# Films that contain germanium: computed work function and density of states near the Fermi level

Listed are 6 films that contain germanium with their work function and density of states near the Fermi level, all calculated with optB86b-vdW as implemented in VASP. The crystal structures were relaxed beforehand with LDA.

| crystal | crystal structure | film | work function (eV) | DOS within 0.2 eV of the Fermi level (states/eV per atom) |
|---|---|---|---|---|
| Ni3SiGe2(100) | – | 8 Å, Si at the surface | 4.919 | 0.53 |
| NiGe(100) | – | 8 Å, Ge at the surface | 4.779 | 0.55 |
| PtMo2Ge(001) | – | 10 Å, Ge at the surface | 4.766 | 0.69 |
| AlNi3Ge2(100) | – | 8 Å, Al at the surface | 4.350 | 0.55 |
| MoSiGe(001) | – | 8 Å, Ge at the surface | 4.566 | 0.56 |
| Si3Ge3Sn2C2(11-20) | R3m | 7.4 Å | 4.548 | 0.30 |

The table gives no sign of a systematic relation between density of states near the Fermi level and work function. The work function of Ni3SiGe2(100), 4.919 eV, is the largest work function listed, while that of AlNi3Ge2(100), 4.350 eV, is the smallest work function.